### Effective hole mass and minimum direct gap for a set of crystals of four elements

For 9 crystals of four elements I computed effective hole mass and minimum direct gap at the SCAN level in VASP. The table gives the values. The crystal structures were relaxed beforehand with PBE.

```
crystal             hole mass (mₑ)  minimum direct gap (eV)
BeCd2HgS4 (Pm)                 0.4                      1.3
Y2Sc3GaN6 (Cm)                 0.5                      1.2
ZnPb4Te3S2 (Cm)                0.8                      1.4
ZnCd4Te3S2 (R3m)               0.2                      0.4
LiTa2AgO6 (Cmmm)               1.0                      1.9
Cs2Pb2I3Br3 (Pmmm)             0.2                      1.6
LaScAl2O6 (P-3m1)              1.7                      4.4
YScAl2O6 (R32)                 0.9                      4.5
Li2TaSbO6 (R3)                 2.2                      3.8
```

Crystals with a larger minimum direct gap mostly have a larger effective hole mass as well. An exception is Cs2Pb2I3Br3: its minimum direct gap (1.6 eV) is larger than that of Y2Sc3GaN6 (1.2 eV), yet its effective hole mass (0.2 mₑ) is smaller than that of Y2Sc3GaN6 (0.5 mₑ).

I record a further deviation for YScAl2O6 relative to Li2TaSbO6: the minimum direct gap of YScAl2O6 (4.5 eV) is larger than that of Li2TaSbO6 (3.8 eV), whereas the effective hole mass of YScAl2O6 (0.9 mₑ) is smaller than that of Li2TaSbO6 (2.2 mₑ). Among the entries, 4 crystals contain oxygen. Their mean minimum direct gap comes to 3.6 eV, while the remaining crystals give 1.2 eV. The largest value of minimum direct gap in this set, 4.5 eV, is that of YScAl2O6. The smallest, 0.4 eV, is that of ZnCd4Te3S2.